Below are 11 crystals of space group Imm2. The bulk modulus, Debye temperature and shear modulus shown for them are PET-MAD-S 1.6 results from UPET.

```
crystal	bulk modulus (GPa)	elastic Debye temperature (K)	shear modulus (GPa)
Zn3CdHgSe5	55.02	221.3	22.58
Al3Sb2As	55.40	307.1	31.56
Al2Ga3Sb3P2	59.08	315.3	35.54
Al3As2P	71.16	423.3	42.32
Al4GaAs2P3	73.53	439.1	44.37
In2MoB2	103.65	325.6	44.12
Al3P2N	110.15	652.8	66.52
Hf2SeS	135.10	346.5	81.26
B5SbP4	159.10	836.4	138.99
Sc2AlGaN4	208.26	853.4	156.58
TiMoN2	255.00	813.8	205.03
```

The bulk modulus and the shear modulus tend to move together. A higher bulk modulus usually comes with a higher shear modulus. There can be exceptions. In2MoB2 and Al4GaAs2P3 break the pattern. The bulk modulus of In2MoB2 is higher: 103.65 GPa against 73.53 GPa. But its shear modulus is lower: 44.12 GPa against 44.37 GPa. TiMoN2 has the highest bulk modulus here, 255.00 GPa. Zn3CdHgSe5 has the lowest, 55.02 GPa. Now split the table. 3 crystals contain nitrogen. Their mean bulk modulus is 191.14 GPa. The others average 89.00 GPa.